## Calculated density, formation energy and mean nearest-neighbour distance of crystals of space group P3m1

For 8 crystals of space group P3m1, the table gives density, formation energy and mean nearest-neighbour distance. The values come from PBE calculations that I run in VASP. Unlike the other columns, the mean atomic mass follows directly from the formula.

```
crystal     density (g/cm³)  formation energy (eV/atom)  mean atomic mass (u)  mean nearest-neighbour distance (Å)
Ta2NbCo8Mo             11.3                       -0.15                    85                               2.4770
Ti3Mo3CN5               7.1                       -0.88                    43                               2.1274
GaAl3N4                 3.9                       -1.17                    26                               1.9140
TiTaC                   9.9                       -0.63                    80                               2.1558
Y3Sc2AlN6               5.1                       -1.59                    39                               2.3063
Mg4SiGeO8               3.5                       -2.54                    23                               1.8224
CdCu3S4                 4.6                       -0.23                    54                               2.3003
HfSi2GeS8               1.8                       -0.29                    47                               2.1540
```

I see a tendency for the mean atomic mass to be higher in crystals whose formation energy is higher. Against this tendency, GaAl3N4 has a higher formation energy than Y3Sc2AlN6 (-1.17 eV/atom against -1.59 eV/atom) and yet a lower mean atomic mass (26 u against 39 u). Mg4SiGeO8 has the lowest formation energy, -2.54 eV/atom, and Ta2NbCo8Mo the highest, -0.15 eV/atom.